### Crystals with the fluorite structure: band gaps

I calculated the band gaps of 7 crystals with the fluorite structure with AM05, using Elk 10.4.9, and the values are collected in the table below. I should mention that the geometries were relaxed beforehand with PBE. The mean atomic mass I list is simply worked out from the formula of each crystal.

| crystal | band gap (eV) | mean atomic mass (u) |
|---|---|---|
| TiO2 | 1.052 | 27 |
| CoSi2 | 0.000 | 38 |
| ZrO2 | 3.249 | 41 |
| CdF2 | 2.844 | 50 |
| SnO2 | 0.000 | 50 |
| RuSi2 | 0.000 | 52 |
| HfO2 | 3.692 | 70 |

The series TiO2 1.052 eV, ZrO2 3.249 eV, HfO2 3.692 eV shows the band gap growing steadily as the element moves down the group. I looked for a trend between mean atomic mass and band gap, but the values look scattered.